### Films with (11-20) faces: band gap, ionisation energy and surface energy

The band gap, ionisation energy and surface energy of 10 films with (11-20) faces were calculated with PBEsol in Quantum ESPRESSO 7.5 and are gathered in the table that follows.

```
crystal	crystal structure	film	band gap (eV)	ionisation energy (eV)	surface energy (J/m²)
Cd2SnTeSe2(11-20)	P-3m1	4.2 Å	1.3	5.343	0.3
Zn5Te4Se(11-20)	R3m	4.2 Å	2.4	5.443	0.3
SnPbTeSe(11-20)	R3m	6.6 Å	0.3	4.432	0.5
Na2PdC2(11-20)	P-3m1	6.7 Å	0.5	3.994	0.5
SrMg2Bi2(11-20)	P-3m1	9.6 Å	0.7	4.081	0.6
GaBP2(11-20)	R3m	3.5 Å	1.5	5.699	0.6
In2PN(11-20)	R3m	5.7 Å	0.4	5.026	0.7
Ga2InP3(11-20)	P3m1	7.9 Å	1.2	5.328	0.7
MgAl2Si2(11-20)	P-3m1	4.1 Å	0.3	4.541	1.0
AlN(11-20)	wurtzite	9.4 Å	3.0	5.905	2.4
```

- At 5.905 eV, the ionisation energy of AlN(11-20) is the highest listed, whereas that of Na2PdC2(11-20), at 3.994 eV, is the lowest.
- Crystals with a larger band gap tend to have a higher ionisation energy as well, though the trend is not strict.
- Compare Na2PdC2(11-20) with MgAl2Si2(11-20). The former has the larger band gap, 0.5 eV against 0.3 eV, but its ionisation energy is lower, 3.994 eV against 4.541 eV.